# Calculated transverse speed of sound, elastic constant C44 and maximum zone-centre phonon frequency without LO shift of crystals that contain hafnium

In this section I turn to 12 crystals that contain hafnium. Their transverse speed of sound, elastic constant C44 and maximum zone-centre phonon frequency without LO shift, as listed below, come from calculations with MACE-MPA-0 that I carried out in MACE.

```
crystal	structure	transverse speed of sound (km/s)	C44 (GPa)	max. phonon at Γ, no LO shift (cm⁻¹)
HfCu	CsCl type	2.0	69.3	119
HfVMn2	Heusler	2.5	49.9	241
HfNbSiC	R3m	2.8	68.1	497
HfVNi6	P-6m2	2.9	69.7	247
HfTaNbN3	I4mm	3.0	73.7	561
BaHfGa2O6	P4/mmm	3.1	71.3	774
ZrHf2Nb3N6	P3m1	3.2	149.4	490
RbYHf2O6	P4/mmm	3.4	66.5	817
ZrHfVN3	P-3m1	3.5	126.5	460
ScHfTaO6	P4_2nm	3.6	96.0	797
HfTiCN	P3m1	3.7	93.0	629
Zr2Hf2CN3	P3m1	3.7	111.8	631
```

Looking down the table, I see that the crystals with a higher transverse speed of sound mostly show a higher maximum zone-centre phonon frequency without LO shift too. A counterexample: HfTiCN (transverse speed of sound 3.7 km/s, maximum zone-centre phonon frequency without LO shift 629 cm⁻¹) and RbYHf2O6 (transverse speed of sound 3.4 km/s, maximum zone-centre phonon frequency without LO shift 817 cm⁻¹). The transverse speed of sound of HfTiCN is higher, yet its maximum zone-centre phonon frequency without LO shift is lower. The maximum zone-centre phonon frequency without LO shift ranges from 119 cm⁻¹ for HfCu to 817 cm⁻¹ for RbYHf2O6.